## Crystals that contain tellurium and their calculated Poisson's ratio, band gap and bulk modulus

Calculations with PBEsol in VASP give the Poisson's ratio, band gap and bulk modulus listed below for 12 crystals that contain tellurium.

| crystal | structure | Poisson's ratio | band gap (eV) | bulk modulus (GPa) |
|---|---|---|---|---|
| CaTe | zinc blende | 0.45 | 2.96 | 27 |
| MgZnCd3Te5 | R3m | 0.34 | 0.84 | 42 |
| Al3CuAs2Te2 | P-4m2 | 0.29 | 0.75 | 65 |
| Zn3HgTe4 | P-43m | 0.31 | 0.64 | 48 |
| ZnCd2Te2S | I-4m2 | 0.34 | 0.58 | 50 |
| ZnCd3Te2Se2 | Cmm2 | 0.35 | 0.48 | 49 |
| ZnCd5Te4Se2 | P3m1 | 0.35 | 0.26 | 46 |
| Cu3SbTe4 | P-43m | 0.32 | 0.00 | 53 |
| RhTe2 | Pa-3 | 0.28 | 0.00 | 114 |
| MgNi2Te3 | P6_322 | 0.37 | 0.00 | 83 |
| Zn2HgTeSe2 | P3m1 | 0.33 | 0.00 | 54 |
| La4PTe3 | Pm-3m | 0.29 | 0.00 | 66 |

As a general tendency, the bulk modulus is lower where the band gap is larger. The tendency does not hold for every pair. For Al3CuAs2Te2, the band gap is larger than for ZnCd5Te4Se2 (0.75 eV and 0.26 eV), but the bulk modulus is higher (65 GPa and 46 GPa).